### Computed maximum gap near the Fermi level and defect formation energy of selected point defects in crystals that contain aluminium

For 10 point defects in crystals that contain aluminium, the maximum gap near the Fermi level and defect formation energy given here were calculated with PBE, using Quantum ESPRESSO.

\begin{tabular}{lrrrr}
\hline
crystal & crystal structure & defect & max. gap near the Fermi level (eV) & defect formation energy (eV) \\
\hline
Al2GaInN4 & P222\_1 & Al vacancy (site 2 of 2), cell of 31 atoms & 0.468 & 8.73 \\
Sc2AlN3 & I4/mmm & Al-on-Sc antisite, cell of 30 atoms & 0.520 & 1.68 \\
GaAlN2 & P3m1 & Al-on-Ga antisite (site 1 of 3), cell of 48 atoms & 2.686 & -1.87 \\
Al3GaIn2N6 & P3m1 & Ga-on-In antisite (site 1 of 2), cell of 36 atoms & 0.877 & -1.54 \\
InAlN2 & Pmn2\_1 & H interstitial, cell of 33 atoms & 1.031 & 1.52 \\
Al3GaSb4 & Cm & Sb-on-Al antisite (site 3 of 3), cell of 32 atoms & 0.389 & 1.65 \\
Al2AsP & P3m1 & P-on-As antisite, cell of 36 atoms & 1.741 & -0.31 \\
Al2GaAs2P & Pm & H interstitial, cell of 25 atoms & 0.919 & 1.66 \\
Al3Ga2InN6 & Cm & Al-on-Ga antisite (site 2 of 2), cell of 36 atoms & 2.107 & -1.88 \\
Al2GaP3 & Cm & Ga-on-Al antisite (site 4 of 4), cell of 24 atoms & 1.685 & 0.42 \\
\hline
\end{tabular}

A tendency can be seen for the defect formation energy to be lower in those crystals whose maximum gap near the Fermi level is larger. An exception is the Al-on-Sc antisite in Sc2AlN3 compared with the Sb-on-Al antisite in Al3GaSb4: its maximum gap near the Fermi level is larger, 0.520 eV against 0.389 eV, yet its defect formation energy, 1.68 eV, is higher than the 1.65 eV of the Sb-on-Al antisite in Al3GaSb4. Another case of this kind concerns the H interstitial in InAlN2 and the Ga-on-In antisite in Al3GaIn2N6. The maximum gap near the Fermi level of the H interstitial in InAlN2 is larger, at 1.031 eV as opposed to 0.877 eV, while its defect formation energy is higher, with 1.52 eV for the H interstitial in InAlN2 and -1.54 eV for the Ga-on-In antisite in Al3GaIn2N6. At the upper end of the maximum gap near the Fermi level values stands the Al-on-Ga antisite in GaAlN2, with 2.686 eV. At the lower end stands the Sb-on-Al antisite in Al3GaSb4, with 0.389 eV. Only neutral defects are treated, and the energies assume that atoms are exchanged with the pure elements.